Below you will find 20 crystals of four elements. Their minimum direct gap, effective electron mass and effective hole mass were computed with PBE in FLEUR. Unlike the other columns, the mean atomic mass is taken from the formula and not from the calculations.

| crystal | structure | minimum direct gap (eV) | mean atomic mass (u) | electron mass (mₑ) | hole mass (mₑ) |
|---|---|---|---|---|---|
| BaIn2SbP | P6_3mc | 0.4 | 103.94 | 0.32 | 0.260 |
| YSc2InN4 | P4mm | 0.4 | 43.71 | 0.27 | 0.391 |
| AlIn2As2P | I-4m2 | 0.4 | 72.91 | 0.04 | 0.089 |
| NaCaIn3P4 | P-43m | 0.5 | 59.05 | 0.07 | 0.209 |
| HfInN2F | P-6m2 | 0.6 | 68.06 | 0.09 | 0.134 |
| Li3SbAs2O6 | C2/m | 0.7 | 32.37 | 0.42 | 1.448 |
| AlInCu2O4 | P2/m | 1.0 | 41.61 | 0.55 | 1.188 |
| ZnPb2Se2S | I-4m2 | 1.0 | 111.63 | 0.54 | 0.592 |
| Tl12Br8NF | P4/m | 1.0 | 142.04 | 0.37 | 0.451 |
| Na2YAuF6 | Fm-3m | 1.1 | 44.58 | 0.62 | 2.241 |
| Na2GaCoO4 | P-3m1 | 1.1 | 29.83 | 1.89 | 7.509 |
| ZnBeTeSe | P3m1 | 1.2 | 70.24 | 0.20 | 0.295 |
| NaLiV2O4 | P-3m1 | 1.2 | 24.48 | 1.31 | 0.948 |
| Y2Sc3GaN6 | C2/m | 1.4 | 38.87 | 0.29 | 0.423 |
| YAl2InN4 | P3m1 | 1.4 | 39.21 | 0.21 | 0.676 |
| MgZn2CdS4 | P3m1 | 1.6 | 49.46 | 0.18 | 0.534 |
| NaLiNb2O4 | P-3m1 | 1.6 | 34.97 | 1.22 | 0.677 |
| MgZnSeS | Pmm2 | 2.0 | 50.18 | 0.18 | 0.445 |
| CsRb3H2Br2 | I4/mmm | 3.0 | 68.89 | 0.55 | 1.580 |
| LaLuAl2O6 | R32 | 4.9 | 46.38 | 1.86 | 0.950 |

- The largest effective electron mass in the table belongs to Na2GaCoO4 (1.89 mₑ). The smallest effective electron mass belongs to AlIn2As2P (0.04 mₑ).
- On the whole, a larger effective electron mass goes with a larger effective hole mass in this table. Expect some exceptions.
- The tendency does not hold for BaIn2SbP and MgZn2CdS4. The effective electron mass of BaIn2SbP is 0.32 mₑ and that of MgZn2CdS4 is 0.18 mₑ, but the effective hole mass of BaIn2SbP (0.260 mₑ) is smaller than that of MgZn2CdS4 (0.534 mₑ).
- We see the same kind of exception with NaLiNb2O4 and Li3SbAs2O6. With 1.22 mₑ, NaLiNb2O4 has a larger effective electron mass than Li3SbAs2O6 at 0.42 mₑ, but NaLiNb2O4 has an effective hole mass of 0.677 mₑ, which is smaller than the 1.448 mₑ found for Li3SbAs2O6.
- Na2GaCoO4 and LaLuAl2O6 have nearly the same effective electron mass (1.89 mₑ and 1.86 mₑ), but their effective hole mass differs clearly: 7.509 mₑ against 0.950 mₑ.